# Results: density, lattice parameter a and degree of spin polarisation near the Fermi level of crystals of space group P4mm that contain platinum

Listed below are 8 crystals of space group P4mm that contain platinum and their density, lattice parameter a and degree of spin polarisation near the Fermi level, each computed in the unnamed code with r2SCAN.

```json
[
  {"crystal": "Mn3Co3Pt2", "density (g/cm³)": 11.244, "a (Å)": 3.8576, "degree of spin polarisation (%)": 39.2},
  {"crystal": "Mn2Pt3Ir3B2", "density (g/cm³)": 15.306, "a (Å)": 4.1316, "degree of spin polarisation (%)": 10.3},
  {"crystal": "MnNi4Pd2Pt", "density (g/cm³)": 11.332, "a (Å)": 3.7278, "degree of spin polarisation (%)": 66.2},
  {"crystal": "Mn2Ni3Pt3", "density (g/cm³)": 13.683, "a (Å)": 3.7970, "degree of spin polarisation (%)": 25.9},
  {"crystal": "Fe5Ni2Pd2Pt", "density (g/cm³)": 10.441, "a (Å)": 2.6583, "degree of spin polarisation (%)": 59.6},
  {"crystal": "FeNi4Pd2Pt", "density (g/cm³)": 11.565, "a (Å)": 3.7212, "degree of spin polarisation (%)": 67.7},
  {"crystal": "Fe5Co2Ni2Pt", "density (g/cm³)": 9.853, "a (Å)": 2.7267, "degree of spin polarisation (%)": 59.0},
  {"crystal": "CoNi4Pd2Pt", "density (g/cm³)": 11.706, "a (Å)": 3.7542, "degree of spin polarisation (%)": 61.7}
]
```

When the crystals are compared in pairs, the one with the higher density usually also has the larger lattice parameter a. Compare FeNi4Pd2Pt and Mn3Co3Pt2: the density is higher for FeNi4Pd2Pt (11.565 g/cm³ against 11.244 g/cm³), whereas the lattice parameter a of FeNi4Pd2Pt is smaller (3.7212 Å against 3.8576 Å). This does not follow the tendency. The densities range from 9.853 g/cm³ for Fe5Co2Ni2Pt to 15.306 g/cm³ for Mn2Pt3Ir3B2.